# Calculated mean nearest-neighbour distance, effective electron mass and static permittivity of crystals of four elements

This table contains mean nearest-neighbour distance, effective electron mass and static permittivity of 10 crystals of four elements. The values come from r2SCAN calculations run in the unnamed plane-wave code.

```
crystal     structure  mean nearest-neighbour distance (Å)  electron mass (mₑ)  static relative permittivity
MgGa2TeSe3         P1                                 2.48                0.21                             9
MgCdSeS          Pmm2                                 2.51                0.20                             8
KMg2InS4        I-42m                                 2.54                0.28                             7
Sr4SnPbO8        C2/m                                 2.17                0.52                            38
Al2Ga4P3N3       C222                                 2.05                0.19                            12
Y2TaNbO8           C2                                 1.96                3.10                            19
BaNa2SiSe4      I-42m                                 2.56                0.45                            10
BeCd2Se2S       I-4m2                                 2.42                0.17                            10
LiMg4B3N6       Im-3m                                 1.66                0.32                            26
Al3In2AsP4        R3m                                 2.41                0.35                            11
```

The highest static permittivity in the table belongs to Sr4SnPbO8 (38), the lowest to KMg2InS4 (7). A larger mean nearest-neighbour distance mostly goes with a lower static permittivity in this table. Compared with Y2TaNbO8, Sr4SnPbO8 has a larger mean nearest-neighbour distance (2.17 Å against 1.96 Å) but a higher static permittivity (38 against 19), contrary to the tendency. Of the crystals listed, 4 contain selenium. Their mean static permittivity is 9, against 19 for the others.

The results do not address whether each crystal can be made. Not all of them have been made, and some exist only on paper.